I ran PBE calculations in VASP 6.6.1 for 11 selenium-doped crystals that contain arsenic. The table gives their substitution energy and maximum gap near the Fermi level.

```json
[
  {"crystal": "Al3AsP2", "crystal structure": "Cm", "defect": "Se-doped, cell of 24 atoms", "substitution energy (eV)": 0.34, "max. gap near the Fermi level (eV)": 1.3},
  {"crystal": "K2GeAs2", "crystal structure": "Ibam", "defect": "Se-doped, cell of 30 atoms", "substitution energy (eV)": -0.52, "max. gap near the Fermi level (eV)": 0.5},
  {"crystal": "Ga3In3As2P4", "crystal structure": "P3m1", "defect": "Se-doped, cell of 36 atoms", "substitution energy (eV)": -0.10, "max. gap near the Fermi level (eV)": 0.2},
  {"crystal": "Al5GaAs3P3", "crystal structure": "Cm", "defect": "Se-doped, cell of 24 atoms", "substitution energy (eV)": 0.38, "max. gap near the Fermi level (eV)": 1.2},
  {"crystal": "NaMgAs", "crystal structure": "P4/nmm", "defect": "Se-doped, cell of 24 atoms", "substitution energy (eV)": -0.08, "max. gap near the Fermi level (eV)": 0.8},
  {"crystal": "Al4AsP3", "crystal structure": "P-4m2", "defect": "Se-doped, +1.5% biaxial strain in the (001) plane, cell of 32 atoms", "substitution energy (eV)": 0.57, "max. gap near the Fermi level (eV)": 1.4},
  {"crystal": "AsH4F", "crystal structure": "P6_3mc", "defect": "Se-doped, cell of 36 atoms", "substitution energy (eV)": 4.51, "max. gap near the Fermi level (eV)": 3.7},
  {"crystal": "BAs", "crystal structure": "wurtzite", "defect": "Se-doped, −2% biaxial strain in the (0001) plane, cell of 36 atoms", "substitution energy (eV)": 1.99, "max. gap near the Fermi level (eV)": 0.9},
  {"crystal": "Al6Sb2As3P", "crystal structure": "Cm", "defect": "Se-doped, cell of 36 atoms", "substitution energy (eV)": 0.46, "max. gap near the Fermi level (eV)": 0.8},
  {"crystal": "Al2Ga3As2P3", "crystal structure": "Cm", "defect": "Se-doped, cell of 30 atoms", "substitution energy (eV)": 0.48, "max. gap near the Fermi level (eV)": 1.5},
  {"crystal": "Al4SbAsP2", "crystal structure": "P-42m", "defect": "Se-doped, cell of 32 atoms", "substitution energy (eV)": 0.33, "max. gap near the Fermi level (eV)": 0.5}
]
```

Crystals with a higher substitution energy mostly have a larger maximum gap near the Fermi level as well. It is a tendency, not a strict rule. Against this, Se-doped BAs has a higher substitution energy than Se-doped Al3AsP2 (1.99 eV against 0.34 eV). Its maximum gap near the Fermi level, 0.9 eV, is smaller than that of Se-doped Al3AsP2, 1.3 eV. The substitution energy ranges from -0.52 eV for Se-doped K2GeAs2 to 4.51 eV for Se-doped AsH4F.